## Crystals that contain oxygen and their density and volume per atom

Below are 9 crystals that contain oxygen. The columns give their density and volume per atom. These values come from PET-MAD-S 1.6 calculations in UPET. Unlike the other values, the mean atomic mass is not computed. It comes from the formula alone.

```
crystal            mean atomic mass (u)  density (g/cm³)  volume per atom (Å³)
LiNO3 (R-3c)                      13.79             2.41                  9.49
YNbO4 (P2/c)                      40.97             5.56                 12.23
Zn4SeO7 (F-43m)                   37.71             5.10                 12.29
NaLaSn2O6 (Fm-3m)                 49.53             6.29                 13.07
WMo2TeO12 (Cm)                    43.46             5.20                 13.87
CuAuO2 (R-3m)                     73.13             8.52                 14.25
AlTlO2 (Fd-3m)                    65.84             6.83                 16.00
Bi2O3 (Pccn)                      93.19             8.62                 17.94
HfWO5 (I4mm)                      63.19             5.50                 19.09
```

Crystals with a higher mean atomic mass mostly have a larger volume per atom as well. This is a tendency, not a strict rule. CuAuO2 and HfWO5 go against this tendency. CuAuO2 has the higher mean atomic mass, 73.13 u against 63.19 u. Yet its volume per atom is smaller, 14.25 Å³ against 19.09 Å³. The volume per atom ranges from 9.49 Å³ to 19.09 Å³. The low end is LiNO3. The high end is HfWO5.